## Crystals of space group P-3m1: formation energy, minimum direct gap and lattice thermal conductivity at 300 K

The formation energy, minimum direct gap and lattice thermal conductivity at 300 K given here for 6 crystals of space group P-3m1 are computed values. They come from r2SCAN calculations carried out with VASP. The calculations do not establish that each crystal can be made. Some of the crystals exist only on paper.

| crystal | formation energy (eV/atom) | minimum direct gap (eV) | lattice thermal conductivity at 300 K (W/(m K)) |
|---|---|---|---|
| Ca2MgS3 | -2.1723 | 3.8 | 9 |
| MgZn2O3 | -2.0524 | 2.6 | 9 |
| AlGaAg2O4 | -1.8328 | 2.7 | 28 |
| Sc2Al3InN6 | -1.3694 | 2.4 | 13 |
| NaLi2LaP2 | -1.1072 | 1.5 | 3 |
| LiIrS2 | -0.9054 | 1.6 | 14 |

Crystals with a higher formation energy tend to have a smaller minimum direct gap. The trend is not strict. An example against the trend is AlGaAg2O4. Its formation energy of -1.8328 eV/atom exceeds the -2.0524 eV/atom of MgZn2O3. Its minimum direct gap of 2.7 eV is nonetheless larger than that of MgZn2O3, which is 2.6 eV. Of all crystals listed, Ca2MgS3 has the largest minimum direct gap (3.8 eV). NaLi2LaP2 has the smallest minimum direct gap (1.5 eV).